### Crystals of four elements and their calculated mean nearest-neighbour distance and density

This table gives the mean nearest-neighbour distance and density of 11 crystals of four elements as calculated with optB88-vdW in SIESTA. Mean atomic masses were worked out from the formulas and do not depend on the method of calculation.

```
crystal,mean nearest-neighbour distance (Å),density (g/cm³),mean atomic mass (u)
Cs2InHgBr6 (P4/mmm),3.008,5.0,106.1
GaAgTeSe (R3m),2.612,6.1,96.0
GaInAsP (Pmm2),2.504,4.7,72.6
Ga3SbAsP3 (Cm),2.453,4.4,62.3
TiNbMo2S8 (P3m1),2.451,4.3,49.1
Ba2ZrSnO6 (Fm-3m),2.275,6.5,58.1
LuGa2Ni2C (I4/mmm),2.207,8.2,74.0
Sr2NbAlO6 (P4/mmm),2.099,5.3,39.1
SrZrAl2O6 (R32),1.976,5.2,32.9
Sc2Al3InN6 (P31m),1.965,4.0,30.8
BaAl2B2O7 (R32),1.577,3.0,27.1
```

As a rule, where the mean atomic mass is higher, the mean nearest-neighbour distance is larger too. LuGa2Ni2C and Ga3SbAsP3 go against this tendency: LuGa2Ni2C has the higher mean atomic mass (74.0 u against 62.3 u), yet its mean nearest-neighbour distance is smaller, 2.207 Å against 2.453 Å. The mean nearest-neighbour distance spans from 1.577 Å for BaAl2B2O7 to 3.008 Å for Cs2InHgBr6.